### On the electron affinity, minimum direct gap and ionisation energy of films that contain selenium

We calculated the electron affinity, minimum direct gap and ionisation energy of 10 films that contain selenium with PBE+D3(BJ), running GPAW, and the values are set out in the table below. Before these calculations, the structures had been relaxed with a different method, PBEsol.

```
crystal          crystal structure                    film  electron affinity (eV)  minimum direct gap (eV)  ionisation energy (eV)
BeSe(110)              zinc blende                  10.9 Å                   3.593                    2.932                     5.9
MgSe(10-10)               wurtzite                  18.3 Å                   3.586                    2.617                     6.2
MgZnSe2(11-20)                 R3m                   8.2 Å                   3.667                    2.325                     6.0
GaCuSe2(110)                 I-42d                   4.0 Å                   3.611                    1.941                     5.5
Se2C5O8(0001)                    –  8 Å, Se at the surface                   3.172                    1.827                     4.7
Cd2SeS(11-20)                  R3m                   8.4 Å                   4.235                    1.624                     5.9
GaAgTeSe(11-20)               P3m1                   5.8 Å                   4.293                    1.266                     5.3
BiSb3Te5Se(010)                 Cm                   8.5 Å                   3.768                    0.897                     4.5
Sb4Te5Se(010)                 C2/m                   8.5 Å                   3.914                    0.729                     4.5
InCuSe2(110)                 I-42d                  12.2 Å                   4.462                    0.479                     4.9
```

The largest electron affinity in the table was that of InCuSe2(110), 4.462 eV, and the smallest was that of Se2C5O8(0001), 3.172 eV. Crystals with a larger minimum direct gap tended to have a smaller electron affinity. This did not hold for BeSe(110) and Se2C5O8(0001). The minimum direct gap of BeSe(110) was larger (2.932 eV against 1.827 eV), while its electron affinity was larger (3.593 eV against 3.172 eV).